In this example we computed the shortest interatomic distance and density of 10 elemental crystals. Every calculation used r2SCAN+rVV10 and was run in the unnamed code.

\begin{tabular}{lrr}
\hline
crystal & shortest distance (Å) & density (g/cm³) \\
\hline
Bi (R-3m) & 3.069 & 9.78 \\
Sb (R-3m) & 2.920 & 6.59 \\
Ga (Fmmm) & 2.651 & 6.50 \\
As (R-3m) & 2.517 & 5.67 \\
As (Cmce) & 2.473 & 5.29 \\
P (black phosphorus) & 2.213 & 2.61 \\
Cl (Fmmm) & 2.598 & 2.51 \\
C (graphite) & 1.418 & 2.29 \\
C (R-3m) & 1.417 & 2.28 \\
C (Fmmm) & 1.417 & 2.26 \\
\hline
\end{tabular}

Of all the crystals, Bi had the highest density (9.78 g/cm³), while C (Fmmm) had the lowest (2.26 g/cm³). Next we compared the density with the shortest interatomic distance. Crystals with a higher density mostly had a larger shortest interatomic distance as well, though not in every case. The trend did not hold for every pair. As (Cmce) had the higher density (5.29 g/cm³ against 2.51 g/cm³), yet its shortest interatomic distance (2.473 Å) was smaller than that of Cl (2.598 Å). Among the crystals, 3 contain carbon. Their mean density was 2.28 g/cm³, while the others had a mean density of 5.56 g/cm³.